## Point defects in crystals that contain oxygen: distance to the site's neighbours and gap between filled and empty levels

The table lists the distance to the site's neighbours and gap between filled and empty levels of 10 point defects in crystals that contain oxygen, which we calculate with HSE06 in the unnamed plane-wave code.

| crystal | crystal structure | defect | mean distance to neighbours (Å) | gap between filled and empty levels (eV) |
|---|---|---|---|---|
| Ta2O5 | Cmmm | 5% Se | 2.66 | 2.61 |
| Zn2BiSbO6 | R-3 | Se-doped, cell of 30 atoms | 2.61 | 3.67 |
| Sr3MoO6 | P2_1/c | S-doped, cell of 40 atoms | 2.52 | 3.11 |
| LiNbO2 | P6_3/mmc | 6.25% Se | 2.44 | 2.10 |
| SrAl4O7 | C2/c | S-doped, cell of 24 atoms | 2.26 | 5.21 |
| InGaZnO4 | R3m | Pt-doped, cell of 28 atoms | 2.04 | 1.25 |
| SiO2 | P4_12_12 | Pb-doped, cell of 24 atoms | 2.01 | 4.39 |
| HfO2 | P4_2/nmc | 12.5% W | 2.01 | 2.81 |
| Nb2O5 | C2/c | Au-doped, cell of 42 atoms | 1.98 | 2.91 |
| GeO2 | P4_12_12 | Cu-doped, cell of 24 atoms | 1.80 | 2.14 |

The distance to the site's neighbours reaches its maximum for Ta2O5 with 5% Se (2.66 Å) and its minimum for Cu-doped GeO2 (1.80 Å). Sorting by the distance to the site's neighbours leaves the gap between filled and empty levels without any clear pattern. Compare Pt-doped InGaZnO4 and Pb-doped SiO2: the distance to the site's neighbours is almost equal (2.04 Å, 2.01 Å), whereas the gap between filled and empty levels differs clearly (1.25 eV, 4.39 eV).